Listed below are 12 crystals that contain boron together with their mean nearest-neighbour distance and effective hole mass. All values were obtained from r2SCAN calculations performed in the unnamed code. Calculations of this kind do not show whether all of these crystals can be made. Some of them exist only on paper.

| crystal | structure | mean nearest-neighbour distance (Å) | hole mass (mₑ) |
|---|---|---|---|
| In5BP6 | Cm | 2.3103 | 0.206 |
| Ga5BP6 | Cm | 2.1977 | 0.256 |
| B2PN | P3m1 | 1.6965 | 0.310 |
| GaIn2BP4 | Pm | 2.2276 | 0.248 |
| GaB2P3 | P3m1 | 2.0242 | 0.277 |
| GaBP2 | Pmc2_1 | 2.0792 | 0.318 |
| Al2InB3SbAs5 | Cm | 2.2101 | 0.202 |
| Al5BP6 | Cm | 2.2080 | 0.353 |
| AlBN2 | P3m1 | 1.6558 | 0.886 |
| Sc3Al3Ga5BN12 | P31m | 1.8737 | 0.753 |
| Al2InB3As6 | Cm | 2.1949 | 0.187 |
| AuBS2 | P3m1 | 1.9763 | 0.735 |

The effective hole mass ranges from 0.187 mₑ for Al2InB3As6 to 0.886 mₑ for AlBN2. In general, a larger mean nearest-neighbour distance is accompanied by a smaller effective hole mass, with some exceptions. The tendency does not hold for GaIn2BP4 and Al2InB3As6. Although the mean nearest-neighbour distance of GaIn2BP4 is larger (2.2276 Å compared with 2.1949 Å), its effective hole mass, 0.248 mₑ, is larger than that of Al2InB3As6, 0.187 mₑ. Along the series Al5BP6 0.353 mₑ, Ga5BP6 0.256 mₑ, In5BP6 0.206 mₑ, in which one element is replaced by the next one down its group, the effective hole mass decreases at each step. Of the crystals listed, 3 contain nitrogen. Their mean effective hole mass is 0.650 mₑ, against 0.309 mₑ for the remainder.